The table below lists minimum direct gap and ionisation energy for 12 films with (010) faces. All values were calculated with PBEsol in GPAW.

```
crystal         crystal structure                   film  minimum direct gap (eV)  ionisation energy (eV)
Rb4PdPtC4(010)               C2/m                  8.0 Å                      0.8                    2.61
Na3AlGeSe(010)               Ima2                  6.9 Å                      0.8                    2.71
Al5InN6(010)                 C2/m                  8.9 Å                      0.3                    4.50
Ga5Sb4As(010)                  Cm                  4.3 Å                      1.3                    4.92
ZnInAgTe3(010)                 Cm                  4.5 Å                      1.4                    5.10
AlGaInAs3(010)                 Cm                  8.2 Å                      1.2                    5.11
YVPb2O6(010)                 Amm2                  6.2 Å                      2.5                    5.12
Al5As4P(010)                   Cm                  6.0 Å                      0.5                    5.43
Ag2GeS3(010)               Cmc2_1                 10.4 Å                      1.0                    5.57
MgZn3O4(010)                   Cm                  8.1 Å                      1.7                    5.91
Hf2In2O7(010)                C2/m                  4.5 Å                      2.6                    6.59
CaF2(010)                       –  7 Å, F at the surface                      6.7                    7.86
```

CaF2(010) comes out with the highest ionisation energy, 7.86 eV. At the other end is Rb4PdPtC4(010), with 2.61 eV. Crystals with a higher ionisation energy mostly have a larger minimum direct gap as well. It is a tendency, not a strict rule. Against this, Al5As4P(010) has a higher ionisation energy than Ga5Sb4As(010) (5.43 eV against 4.92 eV). Its minimum direct gap, 0.5 eV, is smaller than that of Ga5Sb4As(010), 1.3 eV.